This screening covers 14 crystals of four elements. For each crystal, the mean nearest-neighbour distance and density were computed at the SevenNet-0 level using SevenNet.

| crystal | mean nearest-neighbour distance (Å) | density (g/cm³) |
|---|---|---|
| ScAl2BiO6 (R3) | 1.969 | 6.30 |
| WMoPb4O10 (Cm) | 2.009 | 7.01 |
| ScNb2VB4 (Cm) | 2.093 | 5.95 |
| Sc2Cd3SnO8 (Cm) | 2.106 | 5.53 |
| TaFePb2O6 (P4/mmm) | 2.142 | 9.38 |
| Sr2HfTiO6 (P4mm) | 2.147 | 6.21 |
| Sr2ZrSnO6 (P4mm) | 2.211 | 5.54 |
| Ba2LaSbO6 (C2/m) | 2.217 | 6.31 |
| Sr3ZrHf2O9 (P4/mmm) | 2.244 | 6.57 |
| CoCu2SnS4 (Fmm2) | 2.302 | 4.57 |
| FeCu2SnS4 (I-42m) | 2.322 | 4.46 |
| Zn2BeSe2S (P3m1) | 2.340 | 4.44 |
| Al2Ga3InAs6 (Cm) | 2.494 | 4.65 |
| In4Sb2AsP (Pc) | 2.676 | 5.22 |

The density of TaFePb2O6 is the highest in this set, at 9.38 g/cm³. At the other end, Zn2BeSe2S has a density of 4.44 g/cm³. Crystals with a larger mean nearest-neighbour distance tend to have a lower density. The trend is not strict. Sr3ZrHf2O9 and Sc2Cd3SnO8 run against this trend. Sr3ZrHf2O9 has the larger mean nearest-neighbour distance (2.244 Å against 2.106 Å). Yet its density is higher, at 6.57 g/cm³ against 5.53 g/cm³. TaFePb2O6 and ScAl2BiO6 form another exception. The mean nearest-neighbour distance of TaFePb2O6 (2.142 Å) is larger than that of ScAl2BiO6 (1.969 Å). The density of TaFePb2O6 (9.38 g/cm³) is, however, higher than that of ScAl2BiO6 (6.30 g/cm³). In mean nearest-neighbour distance, TaFePb2O6 and Sr2HfTiO6 are almost the same, with 2.142 Å and 2.147 Å. In density, they differ markedly, with 9.38 g/cm³ and 6.21 g/cm³. Of the crystals listed, 3 contain sulfur. These have a mean density of 4.49 g/cm³, compared with 6.24 g/cm³ for the remainder.